Using SIESTA and vdW-DF-C09, I worked out the formation energy and mean nearest-neighbour distance of 13 crystals of space group P-3m1. The results are gathered in the table. The mean atomic mass in the table follows from the formula alone, not from any calculation.

| crystal | formation energy (eV/atom) | mean atomic mass (u) | mean nearest-neighbour distance (Å) |
|---|---|---|---|
| CdH2O2 | -1.174 | 29.28 | 1.2571 |
| ScGaCu2O4 | -2.006 | 38.22 | 1.8960 |
| FeNi2O3 | -0.891 | 36.87 | 2.0759 |
| Zn2Al2S5 | -1.133 | 38.34 | 2.4261 |
| LiMo3S6 | -1.057 | 48.72 | 2.4367 |
| Zn2Ga2S5 | -0.848 | 47.83 | 2.4411 |
| Zn2In2S5 | -0.810 | 57.86 | 2.5296 |
| Ga2Ge2Se5 | -0.413 | 75.51 | 2.6619 |
| LaAl2Ge2 | -0.502 | 67.63 | 2.6793 |
| Mg3As2 | -0.645 | 44.55 | 2.6848 |
| In2NiPdSn4 | -0.165 | 108.70 | 2.7098 |
| Cd3Te2Se | -0.328 | 111.90 | 2.9306 |
| Sc2GeSb2Te7 | -0.570 | 108.27 | 2.9628 |

Crystals with a larger mean nearest-neighbour distance mostly turn out to have a higher formation energy as well. Mg3As2 and Ga2Ge2Se5 break the pattern. With 2.6848 Å, Mg3As2 has the larger mean nearest-neighbour distance (against 2.6619 Å for Ga2Ge2Se5), while its formation energy of -0.645 eV/atom is lower than the -0.413 eV/atom of Ga2Ge2Se5. In the series Zn2Al2S5 -1.133 eV/atom, Zn2Ga2S5 -0.848 eV/atom, Zn2In2S5 -0.810 eV/atom, one element is replaced by its heavier neighbour in the same group each time, and the formation energy goes up each time. In2NiPdSn4 has the highest formation energy here (-0.165 eV/atom), while ScGaCu2O4 sits at the other end with -2.006 eV/atom. The 3 crystals that contain oxygen average -1.357 eV/atom in formation energy. The remaining ones average -0.647 eV/atom. Whether each of these crystals can be made is not something these calculations reveal, and some of them are known only on paper.